### Crystals that contain sodium: calculated minimum direct gap and formation energy

Below are calculated values of the minimum direct gap and formation energy for 8 crystals that contain sodium, obtained with r2SCAN+rVV10 in VASP. The mean atomic mass is not a result of the calculations but follows directly from the formula.

```
crystal            minimum direct gap (eV)  mean atomic mass (u)  formation energy (eV/atom)
Na2Cu2TeSe (P4mm)                     0.76                  63.3                      −0.638
NaTlS2 (R-3m)                         1.21                  72.9                      −0.746
NaReO4 (I4_1/amd)                     4.19                  45.5                      −1.870
NaYSn2O6 (P4/mmm)                     3.33                  44.5                      −2.365
NaTa2AgO6 (Amm2)                      2.68                  58.9                      −2.610
NaMgBO3 (C2/c)                        4.68                  17.7                      −2.703
CsNaTa2O6 (Amm2)                      3.13                  61.4                      −2.837
RbNaTa2O6 (Amm2)                      2.80                  56.6                      −2.933
```

On the whole, crystals with a higher mean atomic mass tend to have a smaller minimum direct gap, although the trend is not without exceptions. A counterexample is NaTlS2, whose mean atomic mass (72.9 u) is higher than that of Na2Cu2TeSe (63.3 u) but whose minimum direct gap (1.21 eV) is larger than the value for Na2Cu2TeSe (0.76 eV). Of all the crystals listed, NaMgBO3 has the largest minimum direct gap (4.68 eV) and Na2Cu2TeSe the smallest (0.76 eV).